# Volume per atom and density across crystals of two elements

For 15 crystals of two elements, the table gives volume per atom and density. Everything in it was computed with PBE in VASP 6.6.1.

```
crystal             volume per atom (Å³)  density (g/cm³)
Ta4In (I4/mmm)                     18.89             14.7
Hf5Te (P6/mmm)                     25.17             11.2
Hf4F3 (P-43m)                      17.53             10.4
Ru3B2 (Pm-3m)                      12.51              8.6
Fe3Cl (Fm-3m)                      13.35              6.3
As3F (P4/mmm)                      16.56              6.1
BiTe (zinc blende)                 47.33              5.9
TmI4 (Ccce)                        44.54              5.0
BAs5 (Cmmm)                        21.37              5.0
AlN (I4/mmm)                        8.41              4.0
Sr3Ga (I4/mmm)                     38.53              3.6
NaTi (Cmmm)                        21.49              2.7
Be4C (I422)                         7.49              2.1
Na3F2 (R-3m)                       17.14              2.1
K2H (I4/mmm)                       34.41              1.3
```

Comparing the volume per atom with the density across the table, there is no clear pattern. Density in g/cm³ is 1.6605 times the mean atomic mass (in u) divided by the volume per atom (in Å³). The volume per atom ranges from 7.49 Å³ for Be4C up to 47.33 Å³ for BiTe.